The table lists the density of states near the Fermi level and defect formation energy of 15 point defects in crystals that contain selenium, all calculated with r2SCAN+D3(BJ) in VASP.

| crystal | crystal structure | defect | DOS within 0.4 eV of the Fermi level (states/eV per atom) | defect formation energy (eV) |
|---|---|---|---|---|
| ZrHfTeSe3 | P3m1 | Hf-on-Zr antisite, cell of 24 atoms | 0.16 | 0.069 |
| Ta2PdSe3S3 | Cm | Ta vacancy (next to 4 S and 3 Se), cell of 26 atoms | 0.19 | 6.326 |
| Sb8Se3 | R-3m | Sb vacancy (site 1 of 4), cell of 43 atoms | 0.22 | 1.163 |
| Bi3Se4 | R-3m | N interstitial, cell of 29 atoms | 0.26 | 1.995 |
| Hf3TaSe6S2 | P2/m | Se-on-S antisite, cell of 36 atoms | 0.29 | 0.487 |
| TaWSe4 | P-3m1 | Ta vacancy, cell of 35 atoms | 0.32 | 4.596 |
| PtTeSe | P-3m1 | Te interstitial, cell of 25 atoms | 0.32 | 2.809 |
| Pt3Se4S2 | P3m1 | Pt vacancy (site 3 of 3), cell of 35 atoms | 0.33 | 4.104 |
| HfTaTeSe3 | Pm | Se vacancy (site 5 of 6), cell of 23 atoms | 0.35 | 3.127 |
| TaWSe2S2 | P-6m2 | Ta vacancy, cell of 23 atoms | 0.36 | 5.879 |
| TaMoSe2S2 | R3m | Ta-on-Mo antisite, cell of 24 atoms | 0.44 | −0.694 |
| TiSe2 | P6_3mc | Se interstitial, cell of 25 atoms | 0.45 | 4.406 |
| NbMo3Se8 | P-6m2 | Mo vacancy (site 1 of 2), cell of 35 atoms | 0.45 | 5.761 |
| NbSe2 | P6_3/mmc | O interstitial, cell of 25 atoms | 0.47 | −1.294 |
| TaSe2 | P6_3/mmc | Ta vacancy (site 1 of 2), cell of 35 atoms | 0.57 | 1.142 |

Between density of states near the Fermi level and defect formation energy the table reveals no consistent trend. The density of states near the Fermi level ranges from 0.16 states/eV per atom for the Hf-on-Zr antisite in ZrHfTeSe3 to 0.57 states/eV per atom for the Ta vacancy in TaSe2. Defect energies are for neutral defects, with atoms exchanged with the pure elements.